## Band gap and lattice parameter a for crystals of space group P6_3mc that contain sulfur

This table holds calculated band gap and lattice parameter a for 10 crystals of space group P6_3mc that contain sulfur. The method is PBE+D3(BJ), and the program is GPAW.

| crystal | band gap (eV) | a (Å) |
|---|---|---|
| ZnS | 2.2 | 3.80 |
| PtS2 | 0.6 | 3.56 |
| ReSeS | 0.0 | 3.13 |
| NbS2 | 0.0 | 3.32 |
| VSeS | 0.0 | 3.22 |
| GaInSeS | 0.6 | 3.80 |
| PtTeS | 0.0 | 3.62 |
| WTeS | 0.5 | 3.31 |
| Zn2SeS | 1.5 | 3.89 |
| NbTeS | 0.0 | 3.46 |

The band gap is mostly larger where the lattice parameter a is larger. Compare PtTeS with WTeS. With 3.62 Å, PtTeS has the larger lattice parameter a (against 3.31 Å), yet its band gap of 0.0 eV is smaller than the 0.5 eV of WTeS. Lattice parameter a ranges from 3.13 Å for ReSeS to 3.89 Å for Zn2SeS.